## Computed ionisation energy, electron affinity, minimum direct gap and energy above the bulk of selected sheets that contain bromine

The following table summarises ionisation energy, electron affinity, minimum direct gap and energy above the bulk for 13 sheets that contain bromine. The values were computed in Quantum ESPRESSO at the PBE+D3(BJ) level.

```
crystal,form,ionisation energy (eV),electron affinity (eV),minimum direct gap (eV),energy above the bulk (J/m²)
GaCuBr4,2 layers,5.2,4.813,0.4,0.26
AuBr,3 layers,5.3,3.748,1.6,0.31
BiSbBr6,2 layers,6.7,4.225,2.5,0.19
AlBr3,2 layers,6.9,3.156,3.9,0.21
ZnCdBr4,single layer,7.1,3.716,3.3,0.21
ZnSnBr6,single layer,7.1,5.122,2.0,0.20
BiBr3,2 layers,7.1,4.230,2.9,0.18
InBrO,2 layers,7.2,4.952,2.2,0.23
CdBr2,3 layers,7.2,4.234,3.0,0.21
ZnCdBr2Cl2,2 layers,7.2,3.901,3.4,0.21
Mg2Br3Cl,single layer,7.3,2.391,4.9,0.20
Cd3HgBr3Cl5,single layer,7.4,4.718,2.7,0.20
Mg2BrCl3,single layer,7.9,2.251,5.6,0.19
```

The electron affinity and the minimum direct gap tend to move in opposite directions, a larger electron affinity usually being accompanied by a smaller minimum direct gap. One departure from this is found for CdBr2 compared with AuBr. The electron affinity is larger for CdBr2 (4.234 eV against 3.748 eV), but the minimum direct gap is larger (3.0 eV against 1.6 eV).

Values of the electron affinity range from 2.251 eV for Mg2BrCl3 to 5.122 eV for ZnSnBr6. The 4 crystals that contain chlorine have a mean electron affinity of 3.315 eV, the others one of 4.244 eV.